Point defects in crystals that contain germanium: density of states near the Fermi level and maximum shift of a host atom

The following table holds calculated density of states near the Fermi level and maximum shift of a host atom for 9 point defects in crystals that contain germanium. CP2K 2026.2 was used with rev-vdW-DF2 for all of them.

| crystal | crystal structure | defect | DOS within 0.4 eV of the Fermi level (states/eV per atom) | max. shift of a host atom (Å) |
|---|---|---|---|---|
| PtGeSb2Te5 | P3m1 | Ge vacancy, cell of 35 atoms | 0.513 | 0.41 |
| LaAlGe | P-6m2 | Al vacancy, cell of 23 atoms | 0.411 | 0.16 |
| GeSn | P3m1 | Ge vacancy (next to 3 Ge and 1 Sn), cell of 31 atoms | 0.283 | 2.08 |
| NbW2Si5Ge | Cm | Ge-on-W antisite (next to 2 Ge and 8 Si), cell of 27 atoms | 0.266 | 0.16 |
| W4Si5Ge3 | Amm2 | W vacancy (next to 6 Ge and 4 Si), cell of 23 atoms | 0.256 | 0.10 |
| SiGeSn2 | P3m1 | Ge vacancy (next to 4 Si), cell of 31 atoms | 0.241 | 2.37 |
| Ge | R-3 | C interstitial, cell of 33 atoms | 0.216 | 0.84 |
| Si5Ge2SnC4 | Cm | Ge vacancy (next to 4 Si), cell of 23 atoms | 0.135 | 0.79 |
| Si2Ge5C | P3m1 | C-on-Si antisite (site 1 of 2), cell of 32 atoms | 0.128 | 0.30 |

In this table the density of states near the Fermi level and the maximum shift of a host atom show no clear relation. The density of states near the Fermi level ranges from 0.128 states/eV per atom for the C-on-Si antisite in Si2Ge5C to 0.513 states/eV per atom for the Ge vacancy in PtGeSb2Te5.